## Volume per atom and density of crystals of space group R3m

10 crystals of space group R3m with their volume per atom and density, calculated with r2SCAN in the unnamed code.

```json
[
  {"crystal": "ZrWSiN", "volume per atom (Å³)": 14.25, "density (g/cm³)": 9.24},
  {"crystal": "Ti2Co7Mo4", "volume per atom (Å³)": 12.46, "density (g/cm³)": 9.14},
  {"crystal": "CdPb3Te2Se2", "volume per atom (Å³)": 30.31, "density (g/cm³)": 7.85},
  {"crystal": "TiMoC", "volume per atom (Å³)": 12.69, "density (g/cm³)": 6.80},
  {"crystal": "AlGaIn3Sb5", "volume per atom (Å³)": 32.76, "density (g/cm³)": 5.32},
  {"crystal": "CdGeSbP", "volume per atom (Å³)": 27.36, "density (g/cm³)": 5.13},
  {"crystal": "GaCdAsS", "volume per atom (Å³)": 23.92, "density (g/cm³)": 5.02},
  {"crystal": "Al3Ga2Sb2As3", "volume per atom (Å³)": 25.33, "density (g/cm³)": 4.52},
  {"crystal": "Al2Ga3SbP4", "volume per atom (Å³)": 21.94, "density (g/cm³)": 3.85},
  {"crystal": "Si9Pb", "volume per atom (Å³)": 21.74, "density (g/cm³)": 3.51}
]
```

In this table, density does not follow volume per atom in any clear way. Mean atomic mass over volume per atom gives the density. In units of u and Å³, the factor 1.6605 converts the ratio to g/cm³. 4 crystals contain gallium. Their mean density is 4.68 g/cm³, that of the others 6.95 g/cm³. ZrWSiN tops the table in density with 9.24 g/cm³, and Si9Pb comes last with 3.51 g/cm³.